On the formation energy, mean nearest-neighbour distance and density of crystals that contain zinc

For 13 crystals that contain zinc, formation energy, mean nearest-neighbour distance and density were calculated with r2SCAN in GPAW and are tabulated below.

```
crystal          structure  formation energy (eV/atom)  mean nearest-neighbour distance (Å)  density (g/cm³)
ZnCd3O4              P-6m2                      -1.220                               2.1763            6.709
Zn2CdHg3O6            P3m1                      -0.805                               2.0716            8.563
Mg2ZnCdTeSO2            Pm                      -1.414                               2.1525            4.601
Zn6Te4SeS             C222                      -0.657                               2.5107            5.463
MgZnSeS             P4/mmm                      -1.078                               2.6166            4.550
SrZn2As2             P-3m1                      -0.816                               2.6548            5.469
Mg3ZnO4              P-6m2                      -2.568                               2.0093            3.783
Zn4TeSe3             Pm-3m                      -0.415                               2.7149            6.493
Ti3Zn2O8              R-3m                      -2.715                               1.9485            4.608
Zn3CdTe2SeS           P3m1                      -0.633                               2.5159            5.368
CaZn2O3               P3m1                      -1.978                               1.9962            4.471
Zn2TeSe               R-3m                      -0.354                               2.7271            6.647
LiZnAs        half-Heusler                      -0.622                               2.5580            4.744
```

The formation energy spans from -2.715 eV/atom for Ti3Zn2O8 to -0.354 eV/atom for Zn2TeSe. A larger mean nearest-neighbour distance mostly goes with a higher formation energy.

An exception: MgZnSeS has the larger mean nearest-neighbour distance (2.6166 Å against 2.5107 Å for Zn6Te4SeS) but a lower formation energy (-1.078 eV/atom against -0.657 eV/atom). Compared with Zn3CdTe2SeS, SrZn2As2 too has a larger mean nearest-neighbour distance (2.6548 Å to 2.5159 Å) and yet a lower formation energy (-0.816 eV/atom to -0.633 eV/atom). The 6 crystals that contain oxygen have a mean formation energy of -1.783 eV/atom, the others one of -0.654 eV/atom.